Crystals of space group P-3m1 that contain fluorine and their calculated lattice parameter c, minimum direct gap and elastic constant C12

The following table gives lattice parameter c, minimum direct gap and elastic constant C12 for 6 crystals of space group P-3m1 that contain fluorine. The values were obtained from PBE calculations performed with VASP 6.6.1.

<table>
<tr><th>crystal</th><th>c (Å)</th><th>minimum direct gap (eV)</th><th>C12 (GPa)</th></tr>
<tr><td>Ca2NF</td><td>6.16</td><td>1.6</td><td>46</td></tr>
<tr><td>TiTl2F6</td><td>4.95</td><td>4.0</td><td>25</td></tr>
<tr><td>Tl2SnF6</td><td>4.97</td><td>4.3</td><td>23</td></tr>
<tr><td>K2SnF6</td><td>4.78</td><td>5.1</td><td>18</td></tr>
<tr><td>Cs2TiF6</td><td>5.17</td><td>4.9</td><td>16</td></tr>
<tr><td>Cs2SnF6</td><td>5.18</td><td>5.3</td><td>15</td></tr>
</table>

The table shows minimum direct gap and elastic constant C12 moving in opposite directions: where the minimum direct gap is larger, the elastic constant C12 is mostly lower. The tendency does not hold for K2SnF6 and Cs2TiF6. Although K2SnF6 has a larger minimum direct gap (5.1 eV, against 4.9 eV for Cs2TiF6), its elastic constant C12 of 18 GPa is higher than the 16 GPa of Cs2TiF6. The elastic constant C12 ranges from 15 GPa for Cs2SnF6 to 46 GPa for Ca2NF.